## Films with (11-20) faces: band gap, electron affinity and ionisation energy

Here we collect 8 films with (11-20) faces. For each, the band gap, electron affinity and ionisation energy were calculated with r2SCAN+D3(BJ), using GPAW. The crystal structures were not relaxed with the same method. That step had already been done with PBE.

\begin{tabular}{lrrrrr}
\hline
crystal & crystal structure & film & band gap (eV) & electron affinity (eV) & ionisation energy (eV) \\
\hline
AlB2AsP2(11-20) & P3m1 & 8.7 Å & 0.8 & 4.577 & 5.33 \\
Ga2S3(11-20) & R-3c & 9.3 Å & 1.0 & 5.618 & 6.64 \\
GaInAs2(11-20) & P3m1 & 6.3 Å & 1.1 & 4.346 & 5.47 \\
Al2CS(11-20) & R3m & 13.8 Å & 1.2 & 3.712 & 4.87 \\
LiGaSe2(11-20) & R3m & 8.1 Å & 1.7 & 4.332 & 6.04 \\
Cd2AsCl(11-20) & P3m1 & 4.5 Å & 2.1 & 3.606 & 5.71 \\
SiC(11-20) & wurtzite & 9.3 Å, H-capped & 3.3 & 2.001 & 5.28 \\
AlH3(11-20) & R-3c & 4.5 Å & 3.6 & 3.174 & 6.74 \\
\hline
\end{tabular}

Among these crystals, AlH3(11-20) has the highest ionisation energy, at 6.74 eV, and Al2CS(11-20) the lowest ionisation energy, at 4.87 eV. Knowing the ionisation energy of a crystal here tells us little about its band gap. Although AlB2AsP2(11-20) and SiC(11-20) share nearly the same ionisation energy, 5.33 eV and 5.28 eV, they differ clearly in band gap, which is 0.8 eV for AlB2AsP2(11-20) and 3.3 eV for SiC(11-20).